This table contains 19 crystals with the Heusler structure together with their Young's modulus and density of states near the Fermi level, each calculated with PBEsol as implemented in Quantum ESPRESSO.

```
crystal  Young's modulus (GPa)  DOS within 0.2 eV of the Fermi level (states/eV per atom)
LiZnCu2                     81                                                        0.3
LiGa2Pd                     91                                                        0.2
LiNi2Sn                     81                                                        0.6
ZrInNi2                    160                                                        0.8
ScGaCu2                    121                                                        0.3
YPd2Pb                      73                                                        0.5
Al2NiRu                    240                                                        0.4
Al2NiCu                    172                                                        0.2
TiAlAu2                     86                                                        0.6
TiNbMo2                    132                                                        1.1
ZrZnCu2                    130                                                        0.3
Li2AgAu                     44                                                        0.3
VGaNi2                     114                                                        0.9
NbV2W                      117                                                        1.3
PtWGe2                     208                                                        0.3
TaAlRu2                    361                                                        0.0
HfAlNi2                    140                                                        0.7
LiPd2Si                    128                                                        0.4
Cd2AgAu                     53                                                        0.2
```

No clear relation between the Young's modulus and the density of states near the Fermi level is apparent in this table. Although the Young's modulus of TiNbMo2 (132 GPa) is close to that of ZrZnCu2 (130 GPa), their density of states near the Fermi level differs markedly: 1.1 states/eV per atom against 0.3 states/eV per atom.